**Calculated maximum atomic spin moment and density of states near the Fermi level of crystals that contain iron**

Using VASP 6.6.1 at the OFR2 level, the maximum atomic spin moment and density of states near the Fermi level were worked out for 8 crystals that contain iron, as the table shows.

```
crystal       structure  max. spin moment of an atom (μB)  DOS within 0.2 eV of the Fermi level (states/eV per atom)
Fe2Ni2Pd5Si      P4/mmm                             3.021                                                       0.99
Fe3Sn        Cu3Au type                             2.431                                                       0.66
Fe2Ni2Pt5Si      P4/mmm                             3.002                                                       0.92
FeSn             P6/mmm                             2.121                                                       0.66
FeNi             P4/mmm                             2.650                                                       0.59
InFe             P6/mmm                             2.173                                                       0.52
FeSb             P6/mmm                             2.348                                                       0.77
Fe3Pt        Cu3Au type                             2.768                                                       1.07
```

The largest maximum atomic spin moment belonged to Fe2Ni2Pd5Si (3.021 μB), the smallest to FeSn (2.121 μB). Crystals with a higher density of states near the Fermi level mostly had a larger maximum atomic spin moment as well. The tendency did not hold for FeSb and FeNi. Although FeSb had the higher density of states near the Fermi level, 0.77 states/eV per atom against 0.59 states/eV per atom, its maximum atomic spin moment was smaller (2.348 μB against 2.650 μB). Averaged over the 3 crystals that contain nickel, the maximum atomic spin moment came to 2.891 μB. For the others it was 2.368 μB.